### Crystals of space group C2/c: calculated isotopically pure lattice thermal conductivity at 300 K, lattice parameter c and band gap

The table lists the isotopically pure lattice thermal conductivity at 300 K, lattice parameter c and band gap of 6 crystals of space group C2/c, calculated with PBEsol in the unnamed code.

```
crystal  lattice thermal conductivity at 300 K, single isotopes (W/(m K))   c (Å)  band gap (eV)
Sc2InN3                                                             10.37  5.5668            1.3
SbO2                                                                 8.53  5.4070            2.3
AsO2                                                                 7.51  5.0542            2.1
LuTaO4                                                               5.47  5.0101            4.0
LaTaO4                                                               4.55  5.1202            4.0
ScTaO4                                                               3.75  4.9185            3.7
```

As a tendency, the lattice parameter c is larger for the crystals with a higher isotopically pure lattice thermal conductivity at 300 K. AsO2 does not follow this tendency: its isotopically pure lattice thermal conductivity at 300 K is higher than that of LaTaO4 (7.51 W/(m K) compared with 4.55 W/(m K)), yet its lattice parameter c is smaller (5.0542 Å compared with 5.1202 Å). The 3 crystals that contain tantalum have a mean isotopically pure lattice thermal conductivity at 300 K of 4.59 W/(m K). For the others, the mean is 8.80 W/(m K). The band gaps obtained with PBEsol are typically smaller than those measured.